### Band gaps of crystals of space group P3m1

This table covers 13 crystals of space group P3m1. The columns give band gaps, calculated with PBEsol in GPAW with local orbitals. The structures used here come from a relaxation with r2SCAN. That step came first. No calculation is needed for the mean atomic mass. The formula gives it. Calculated band gaps from PBEsol usually fall short of measured band gaps. Some of these crystals exist only on paper. Calculations of this kind cannot tell which ones can be made.

\begin{tabular}{lrr}
\hline
crystal & band gap (eV) & mean atomic mass (u) \\
\hline
Zn2BeS3 & 2.7 & 39.33 \\
GeSn2Te2Se & 0.4 & 107.37 \\
HgPbS2 & 0.7 & 117.98 \\
CdPbS2 & 1.1 & 95.93 \\
ZnBeHgS3 & 0.8 & 61.86 \\
HfWC & 0.0 & 124.78 \\
Cd2Pb2Te3Se & 1.2 & 137.62 \\
SrGaSiH & 0.3 & 46.61 \\
MgZnHgS3 & 0.8 & 64.41 \\
ReWMoO9 & 0.0 & 50.83 \\
AlBSbN & 0.0 & 43.39 \\
Zn2CdTeSe2 & 0.0 & 88.12 \\
Si2GeSnC2 & 0.0 & 45.26 \\
\hline
\end{tabular}

The crystals that contain sulfur number 5. Their band gap is 1.2 eV on average, against 0.2 eV for the others. The band gap and the mean atomic mass show no clear relation in this table.